# Table of formation energy and volume per atom for crystals that contain zinc

The table lists the formation energy and volume per atom of 11 crystals that contain zinc, calculated with PBEsol in the unnamed code. The mean atomic mass in the table is determined by the composition alone and is not an output of the calculations.

| crystal | structure | mean atomic mass (u) | formation energy (eV/atom) | volume per atom (Å³) |
|---|---|---|---|---|
| ScZnAu6 | P4/mmm | 161.5 | −0.328 | 16.94 |
| ZnAu2SnSe4 | Ama2 | 111.7 | −0.165 | 25.70 |
| TiZnTe4 | P2/m | 103.9 | −0.331 | 27.13 |
| HfZn2Ga | P4/mmm | 94.7 | −0.376 | 15.72 |
| ZnGa2Se4 | I-4 | 74.4 | −0.619 | 23.52 |
| ZnGeSbP | I2_12_12_1 | 72.7 | −0.031 | 23.61 |
| MgScZn2 | Heusler | 50.0 | −0.313 | 17.11 |
| Nb2ZnCdO7 | Imma | 43.2 | −2.110 | 12.24 |
| CaZn5O6 | P3m1 | 38.6 | −1.655 | 12.57 |
| MgZnCu2O4 | Pmmm | 35.1 | −1.277 | 9.30 |
| Zn2NiH4 | Cmmm | 27.6 | 0.091 | 7.77 |

Of the crystals in the table, TiZnTe4 has the largest volume per atom (27.13 Å³) and Zn2NiH4 the smallest volume per atom (7.77 Å³). Crystals with a higher mean atomic mass tend to have a larger volume per atom, although not without exception. An exception is ScZnAu6: its mean atomic mass is higher than that of ZnGeSbP (161.5 u against 72.7 u), yet its volume per atom is smaller (16.94 Å³ against 23.61 Å³). A mean volume per atom of 11.37 Å³ is found for the 3 crystals that contain oxygen, and one of 19.69 Å³ for the rest.